Calculated density of states near the Fermi level and maximum shift of a host atom for point defects in crystals that contain niobium

We calculated the density of states near the Fermi level and maximum shift of a host atom of 16 point defects in crystals that contain niobium with PBEsol, using the unnamed code. The results are listed below.

```
crystal	crystal structure	defect	DOS within 0.4 eV of the Fermi level (states/eV per atom)	max. shift of a host atom (Å)
Ta2NbN3	P-62c	Ta-on-Nb antisite, cell of 36 atoms	0.11	0.010
TaNbP2	Cm	H interstitial, cell of 37 atoms	0.21	0.034
Ta3Nb5N8	Pm	N vacancy (site 2 of 4), cell of 31 atoms	0.28	0.041
Ba2NbFeO6	P4/mmm	O vacancy (next to 2 Nb), cell of 29 atoms	0.28	0.278
Ta2NbC3	P-3m1	Nb vacancy, cell of 23 atoms	0.28	0.102
TiNbCN	R3m	Nb vacancy, cell of 27 atoms	0.29	0.129
Zr3TiNb2N6	Cm	Zr vacancy (site 3 of 3), cell of 23 atoms	0.31	0.118
Nb2WSi3C6	P3m1	Si vacancy (site 1 of 3), cell of 47 atoms	0.31	0.263
TaNb2C3	P2/m	C vacancy (site 2 of 4), cell of 23 atoms	0.35	0.075
Nb2VSi6	C222	V-on-Si antisite (next to 2 Nb, 5 Si and 3 V), cell of 36 atoms	0.40	0.082
Nb3S4	P6_3/m	S vacancy (6-fold site), cell of 27 atoms	0.46	0.048
NbFeF6	Fm-3m	Fe-on-Nb antisite, cell of 32 atoms	0.53	0.081
CaMg14Nb	P-6m2	Mg vacancy (next to 2 Ca and 10 Mg), cell of 47 atoms	0.59	0.332
TaNbW2	P2/m	Nb vacancy, cell of 31 atoms	0.70	0.112
Nb3Ru	P4/mmm	Ru vacancy, cell of 31 atoms	0.71	0.048
Nb6BiSb	Pm-3	Nb-on-Bi antisite, cell of 32 atoms	0.77	0.043
```

Knowing the maximum shift of a host atom of a crystal in this table tells little about its density of states near the Fermi level. The maximum shift of a host atom is largest for the Mg vacancy in CaMg14Nb, at 0.332 Å, and smallest for the Ta-on-Nb antisite in Ta2NbN3, at 0.010 Å.